# Calculated substitution energy and distance to the site's neighbours for phosphorus-doped crystals that contain sulfur

I ran PET-OMat-S calculations in UPET for 8 phosphorus-doped crystals that contain sulfur, and the table collects the resulting substitution energy and distance to the site's neighbours.

```
crystal     crystal structure                            defect  substitution energy (eV)  mean distance to neighbours (Å)
ZnS                       R3m         P-doped, cell of 30 atoms                     2.102                            2.307
Mn2SeS                   R-3m         P-doped, cell of 28 atoms                     0.247                            2.461
Mg3Cd3Se5S               P3m1         P-doped, cell of 48 atoms                     1.577                            2.488
CrAgSeS                   R3m         P-doped, cell of 28 atoms                     0.509                            2.491
Cd4Hg2Se5S               P3m1         P-doped, cell of 36 atoms                     1.536                            2.503
HfS2                 I4_1/amd         P-doped, cell of 24 atoms                     2.522                            2.567
Sn3Se5S                     –  P-doped, sheet, cell of 27 atoms                     1.606                            2.604
Hf2CS                    R-3m         P-doped, cell of 28 atoms                     0.618                            2.644
```

The substitution energy is highest for P-doped HfS2, with 2.522 eV, and lowest for P-doped Mn2SeS, with 0.247 eV. Comparing the substitution energy with the distance to the site's neighbours across the table, no obvious trend shows up. The energies given are for neutral defects, taking the pure elements as the source and sink of atoms.